### Crystals of space group C2/m, with minimum direct gap, density and volume per atom

Listed: minimum direct gap, density and volume per atom of 20 crystals of space group C2/m, computed with PBE+D3 in CP2K. The mean atomic mass is given by the chemical formula alone and was not calculated.

```
crystal	minimum direct gap (eV)	mean atomic mass (u)	density (g/cm³)	volume per atom (Å³)
Li2AlGaO4	4.876	22	4.251	8.525
Al2S3	1.613	30	2.661	18.737
AlCl3	5.121	33	2.446	22.631
GeSnF8	3.206	34	4.298	13.265
CaMgCl4	4.639	34	2.259	25.258
MgZnCl4	4.424	39	2.907	22.038
GePbF8	1.924	43	5.185	13.829
Cd2As2O7	1.847	44	5.150	14.265
BaSr3F8	6.688	46	4.308	17.735
Sr3PbF8	5.355	52	5.026	17.125
InCuCl4	0.349	53	3.771	23.499
Mg3Bi2S2Cl8	1.957	56	3.690	25.161
Al2Se3	0.752	58	4.306	22.433
InAgCl4	1.745	61	3.968	25.424
Sb2S3	0.756	68	4.457	25.312
BiS2	1.226	91	6.155	24.559
Hg3Bi2S2Cl8	2.849	91	5.515	27.450
Bi4PClO4	0.264	97	8.265	19.416
NaTlSb2Se4	0.758	98	5.938	27.501
NaTlSb2Te4	0.699	123	6.226	32.717
```

- Where the mean atomic mass is higher, the volume per atom is usually larger as well.
- Against this trend, the volume per atom of Bi4PClO4 (19.416 Å³) is smaller than that of CaMgCl4 (25.258 Å³), even though the mean atomic mass of Bi4PClO4 (97 u) is higher than that of CaMgCl4 (34 u).
- A mean volume per atom of 14.069 Å³ is found for the 3 crystals that contain oxygen, against 22.628 Å³ for the rest.